## A comparison of mean nearest-neighbour distance and Debye temperature across crystals of three elements

Calculations with PET-OMat-S in UPET 0.3.1 provide the mean nearest-neighbour distance and Debye temperature of the 10 crystals of three elements shown in the table below.

| crystal | structure | mean nearest-neighbour distance (Å) | elastic Debye temperature (K) |
|---|---|---|---|
| Li3FeN2 | Ibam | 2.02 | 723.6 |
| HfWN2 | P-6 | 2.08 | 481.1 |
| RhRu3N | Pm-3m | 2.16 | 517.5 |
| HfTa2C3 | P-3m1 | 2.26 | 540.5 |
| Zr5SnN6 | C2/m | 2.26 | 499.9 |
| AlGa5As6 | Cm | 2.49 | 326.9 |
| Al2InAs3 | P3m1 | 2.51 | 314.6 |
| Ni3Cu5Pt2 | C2/m | 2.55 | 352.8 |
| TaW2Mo | F-43m | 2.78 | 333.9 |
| LuPtSn2 | P4/mmm | 3.11 | 190.7 |

In general, the mean nearest-neighbour distance decreases as the Debye temperature increases, although the correspondence is not strict. One departure concerns HfTa2C3 and HfWN2. With a Debye temperature of 540.5 K, HfTa2C3 exceeds HfWN2 (481.1 K), while its mean nearest-neighbour distance, at 2.26 Å, is larger than that of HfWN2, at 2.08 Å. Within this set, the highest Debye temperature belongs to Li3FeN2 (723.6 K), while the lowest Debye temperature is found for LuPtSn2 (190.7 K).